This table gives 16 crystals that contain silver with their mean nearest-neighbour distance and elastic constant C12, calculated in LAMMPS with EAM. The mean atomic mass is fixed by the formula and is not a result of the runs.

```json
[
  {"crystal": "Co4Cu3Ag (I4/mmm)", "mean nearest-neighbour distance (Å)": 2.5433, "C12 (GPa)": 120.99, "mean atomic mass (u)": 66.8},
  {"crystal": "Fe2NiAg (P3m1)", "mean nearest-neighbour distance (Å)": 2.5730, "C12 (GPa)": 95.02, "mean atomic mass (u)": 69.6},
  {"crystal": "NiCu2Ag (P4mm)", "mean nearest-neighbour distance (Å)": 2.5749, "C12 (GPa)": 71.75, "mean atomic mass (u)": 73.4},
  {"crystal": "Co5Ni4Ag (P3m1)", "mean nearest-neighbour distance (Å)": 2.5001, "C12 (GPa)": 132.87, "mean atomic mass (u)": 63.7},
  {"crystal": "AlCuAg (I4mm)", "mean nearest-neighbour distance (Å)": 2.7146, "C12 (GPa)": 103.25, "mean atomic mass (u)": 66.1},
  {"crystal": "CoCuAg2 (P4/mmm)", "mean nearest-neighbour distance (Å)": 2.7205, "C12 (GPa)": 81.14, "mean atomic mass (u)": 84.6},
  {"crystal": "AgMo7 (Im-3m)", "mean nearest-neighbour distance (Å)": 2.7462, "C12 (GPa)": 141.90, "mean atomic mass (u)": 97.4},
  {"crystal": "Co6NiAg (P-6m2)", "mean nearest-neighbour distance (Å)": 2.5253, "C12 (GPa)": 137.76, "mean atomic mass (u)": 65.0},
  {"crystal": "CuAg3 (Cu3Au type)", "mean nearest-neighbour distance (Å)": 2.8167, "C12 (GPa)": 104.61, "mean atomic mass (u)": 96.8},
  {"crystal": "Cu2AgAu (I4/mmm)", "mean nearest-neighbour distance (Å)": 2.7027, "C12 (GPa)": 104.70, "mean atomic mass (u)": 108.0},
  {"crystal": "Co3CuAg2 (P3m1)", "mean nearest-neighbour distance (Å)": 2.5843, "C12 (GPa)": 123.88, "mean atomic mass (u)": 76.0},
  {"crystal": "TiAg3 (Cu3Au type)", "mean nearest-neighbour distance (Å)": 2.9028, "C12 (GPa)": 99.42, "mean atomic mass (u)": 92.9},
  {"crystal": "Ta4Ag (I4/mmm)", "mean nearest-neighbour distance (Å)": 2.8465, "C12 (GPa)": 150.59, "mean atomic mass (u)": 166.3},
  {"crystal": "Co2NiAg (I4/mmm)", "mean nearest-neighbour distance (Å)": 2.6274, "C12 (GPa)": 138.71, "mean atomic mass (u)": 71.1},
  {"crystal": "CoCuAg2 (P4mm)", "mean nearest-neighbour distance (Å)": 2.6187, "C12 (GPa)": 76.56, "mean atomic mass (u)": 84.6},
  {"crystal": "Cu2AgPt (P4/mmm)", "mean nearest-neighbour distance (Å)": 2.6186, "C12 (GPa)": 22.07, "mean atomic mass (u)": 107.5}
]
```

Between elastic constant C12 and mean nearest-neighbour distance the table shows no evident link. The 9 crystals that contain copper have a mean elastic constant C12 of 89.88 GPa, the rest 128.04 GPa. Elastic constant C12 spans from 22.07 GPa for Cu2AgPt to 150.59 GPa for Ta4Ag.